A survey of formation energy, band gap and effective electron mass in crystals that contain scandium

Here we compare 19 crystals that contain scandium in terms of their formation energy, band gap and effective electron mass. The values were computed with PBEsol, using VASP.

```
crystal        structure  formation energy (eV/atom)  band gap (eV)  electron mass (mₑ)
Sc2Al2GaN5          C2/m                     -1.3592           1.16                 0.4
YSc2InN4            Cmme                     -1.4223           0.65                 0.3
NaScO2          I4_1/amd                     -2.8569           3.47                 0.7
YSc4AlInN7            Cm                     -1.5490           0.59                 0.4
ScAlIn4N6             Pm                     -0.3881           0.72                 0.1
ScBiO3             P-3m1                     -2.3018           1.71                 0.6
ScI3O9              P6_3                     -1.1269           3.21                 1.1
ScGaO3               R3m                     -2.5433           2.06                 0.3
MgSc4ZnO8          F-43m                     -3.1919           3.54                 0.6
ScAl4GaIn2O12         P1                     -2.6273           3.09                 0.3
ScAl3B2N6             Cm                     -1.0377           1.52                 1.9
Sc2Al2GaSb5           Cm                     -0.1878           0.69                 0.7
ScB4N5               R3m                     -0.9966           1.27                 2.7
BaScNbPbO6            R3                     -2.8316           2.81                 0.8
ScInS3          P6_3/mmc                     -1.1223           0.94                 1.1
Sc7GaN8             Pmm2                     -1.5556           2.30                 1.8
YScGa2O6              R3                     -2.7316           3.48                 0.4
ScCdSbS4             I-4                     -0.7042           0.91                 0.6
Sc2ZrPbO6          I-42m                     -2.8906           2.69                 1.5
```

In this set, no crystal exceeds Sc2Al2GaSb5 in formation energy (-0.1878 eV/atom), and none falls below MgSc4ZnO8 (-3.1919 eV/atom). There is a general tendency for the formation energy to be lower where the band gap is larger.

A counterexample is provided by ScB4N5 and YSc4AlInN7. With a band gap of 1.27 eV, ScB4N5 lies above YSc4AlInN7 at 0.59 eV, but its formation energy, at -0.9966 eV/atom, is higher than the -1.5490 eV/atom found for YSc4AlInN7. A useful split is between the 9 crystals that contain oxygen and the others. The mean formation energy is -2.5669 eV/atom for the former and -1.0323 eV/atom for the latter.